Table of effective hole mass, minimum direct gap and mean nearest-neighbour distance for crystals that contain boron

For 7 crystals that contain boron, the table gives the effective hole mass, minimum direct gap and mean nearest-neighbour distance as calculated with WC in SIESTA 5.4.2.

```
crystal,structure,hole mass (mₑ),minimum direct gap (eV),mean nearest-neighbour distance (Å)
B2SbAs,Cm,0.3,0.7,2.13
BAs,wurtzite,0.3,2.2,2.07
BP,wurtzite,0.4,2.7,1.97
LuBSe3,R-3c,0.5,1.9,2.13
BN,wurtzite,0.7,8.3,1.57
Al2GaB3N6,P3m1,0.7,3.7,1.67
Ba2MgB2O6,R-3m,1.2,4.8,1.71
```

The crystals with a larger mean nearest-neighbour distance mostly have a smaller minimum direct gap. Ba2MgB2O6 runs against this tendency: its mean nearest-neighbour distance is larger than that of Al2GaB3N6 (1.71 Å vs. 1.67 Å), but its minimum direct gap is larger (4.8 eV vs. 3.7 eV). The mean nearest-neighbour distance grows at each step along BN 1.57 Å, BP 1.97 Å, BAs 2.07 Å, in which one element moves down its group.